The table that follows gathers 9 crystals of space group C2 that contain arsenic together with their band gap and density. The values are not measured but calculated, with r2SCAN as implemented in VASP 6.6.1.

| crystal | band gap (eV) | density (g/cm³) |
|---|---|---|
| Ta3Nb2VAs3P3 | 0.000 | 9.32 |
| Cd2As3P | 0.741 | 5.40 |
| Zn2Si2As3P | 1.427 | 4.42 |
| Cd2Ge2Bi2AsP | 0.000 | 6.44 |
| Zn2Sn2As3P | 0.532 | 5.27 |
| Zn2Ge2As3P | 0.891 | 5.05 |
| AlIn3As2P2 | 1.160 | 4.74 |
| Zn2Pb2As3P | 0.000 | 6.41 |
| Zn4SiGe3As8 | 0.000 | 5.12 |

A steady fall of the band gap appears in the series Zn2Si2As3P 1.427 eV, Zn2Ge2As3P 0.891 eV, Zn2Sn2As3P 0.532 eV, Zn2Pb2As3P 0.000 eV, in which only one element changes, moving down a group. A larger band gap goes, in most cases, with a lower density. Consider Cd2As3P and Zn4SiGe3As8. The band gap is 0.741 eV for Cd2As3P and 0.000 eV for Zn4SiGe3As8, so Cd2As3P has the larger band gap. Its density, however, is higher: 5.40 g/cm³, as against 5.12 g/cm³.